Using Quantum ESPRESSO with PBEsol+U, we calculated the minimum direct gaps of 14 crystals of three elements. The results are tabulated here. The structures used here come from relaxations with PBEsol. Unlike the other columns, the mean atomic mass comes from the formula alone.

```
crystal          structure  minimum direct gap (eV)  mean atomic mass (u)
TiSiO4               F-43m                     4.55                 23.32
SiGeO4                Cmmm                     3.07                 27.45
BaTiO3                Amm2                     2.87                 46.64
BaTiO3                 R3m                     2.87                 46.64
HfTiO4              I4_1md                     2.71                 48.39
PbTiO3                 R3m                     2.43                 60.61
TiSnO3                P4mm                     2.29                 42.91
PbTiO3    cubic perovskite                     1.99                 60.61
Zn5SeS4                R3m                     1.69                 53.41
Zn2SeS                P3m1                     1.54                 60.45
ZrSiO4                Cmmm                     1.39                 30.55
ZnIn2Te4               I-4                     0.86                115.06
ZnCdSe2               P3m1                     0.69                 83.93
Cd2SeS                P3m1                     0.63                 83.96
```

The largest minimum direct gap in the table belongs to TiSiO4 (4.55 eV), the smallest to Cd2SeS (0.63 eV). Where the mean atomic mass is higher, the minimum direct gap is usually smaller. This does not hold for PbTiO3 (R3m) and ZrSiO4: PbTiO3 (R3m) has the higher mean atomic mass (60.61 u against 30.55 u), but its minimum direct gap is larger (2.43 eV against 1.39 eV). A mean minimum direct gap of 2.69 eV is found for the 9 crystals that contain oxygen. The remaining crystals average 1.08 eV.